Listed below are 16 films with (10-10) faces. For each, the density of states near the Fermi level, maximum atomic spin moment and mean nearest-neighbour distance were obtained by calculation with PBEsol in VASP.

```
crystal           crystal structure                    film  DOS within 0.2 eV of the Fermi level (states/eV per atom)  max. spin moment of an atom (μB)  mean nearest-neighbour distance (Å)
MnCrTe2(10-10)                P-3m1                   7.1 Å                                                        0.6                             3.669                                2.741
Cr3NiSb4(10-10)               P-3m1                   3.4 Å                                                        0.7                             3.126                                2.496
CrFeSb2(10-10)                P-3m1                  10.2 Å                                                        0.9                             2.905                                2.563
FeNi(10-10)                    R-3m                   4.3 Å                                                        1.1                             2.847                                2.374
Fe5Si2Ge3(10-10)                  –  7 Å, Si at the surface                                                        0.8                             2.198                                2.365
Fe5Ge3Pb2(10-10)                  –  7 Å, Pb at the surface                                                        0.9                             2.116                                2.446
Fe5Ge3Sn2(10-10)                  –  7 Å, Sn at the surface                                                        0.9                             2.114                                2.427
CoPd(10-10)                       –  9 Å, Co at the surface                                                        1.6                             2.003                                2.501
CoNi(10-10)                    R-3m                   4.9 Å                                                        1.4                             1.862                                2.375
CoRh(10-10)               NiAs type                   9.1 Å                                                        1.4                             1.830                                2.484
CoCu(10-10)                   P-3m1                   4.3 Å                                                        0.9                             1.721                                2.415
FeSb(10-10)               NiAs type                  10.3 Å                                                        1.2                             1.661                                2.512
AlCo(10-10)                    R-3m                   4.6 Å                                                        0.8                             1.319                                2.353
NiPt(10-10)                    R-3m                   4.6 Å                                                        1.8                             0.886                                2.469
NiPd(10-10)                   P-3m1                   6.9 Å                                                        1.7                             0.815                                2.454
Ni(10-10)                       hcp                   6.4 Å                                                        2.0                             0.701                                2.387
```

Crystals with a larger maximum atomic spin moment tend to have a lower density of states near the Fermi level. The tendency does not hold for FeNi(10-10) and AlCo(10-10). With a maximum atomic spin moment of 2.847 μB, FeNi(10-10) exceeds AlCo(10-10) (1.319 μB), but the density of states near the Fermi level of FeNi(10-10), 1.1 states/eV per atom, is higher than that of AlCo(10-10), 0.8 states/eV per atom. Averaged over the 3 crystals that contain chromium, the maximum atomic spin moment is 3.233 μB, compared with 1.698 μB for the others.